Table of defect formation energy and gap between filled and empty levels for point defects in crystals that contain phosphorus

We computed the defect formation energy and gap between filled and empty levels of 8 point defects in crystals that contain phosphorus at the r2SCAN+D3(BJ) level in the unnamed code, and the table gathers the values.

| crystal | crystal structure | defect | defect formation energy (eV) | gap between filled and empty levels (eV) |
|---|---|---|---|---|
| GaP | zinc blende | P interstitial, cell of 33 atoms | 5.506 | 0.000 |
| In4AsP3 | P3m1 | In vacancy (site 4 of 4), cell of 31 atoms | 4.529 | 0.000 |
| AlB2PN2 | Cm | Al vacancy, cell of 35 atoms | 6.096 | 0.000 |
| Ga6As3P2N | Cm | Ga vacancy (site 2 of 6), cell of 35 atoms | 4.260 | 0.000 |
| AlP | zinc blende | P-on-Al antisite, cell of 54 atoms | 2.002 | 0.043 |
| Ga4PN3 | P-43m | N-on-P antisite, cell of 64 atoms | -1.696 | 0.318 |
| Al3B2AsP4 | R3m | B-on-Al antisite (site 3 of 3), cell of 40 atoms | 0.804 | 0.479 |
| Ge3As2P | C2/m | O interstitial, cell of 37 atoms | -1.997 | 0.844 |

The defect formation energy and the gap between filled and empty levels largely run against each other here: a higher defect formation energy usually comes with a smaller gap between filled and empty levels. One exception is given by the B-on-Al antisite in Al3B2AsP4 and the N-on-P antisite in Ga4PN3: the defect formation energy is higher for the B-on-Al antisite in Al3B2AsP4 (0.804 eV) than for the N-on-P antisite in Ga4PN3 (-1.696 eV), while the gap between filled and empty levels is larger for the B-on-Al antisite in Al3B2AsP4 (0.479 eV) than for the N-on-P antisite in Ga4PN3 (0.318 eV).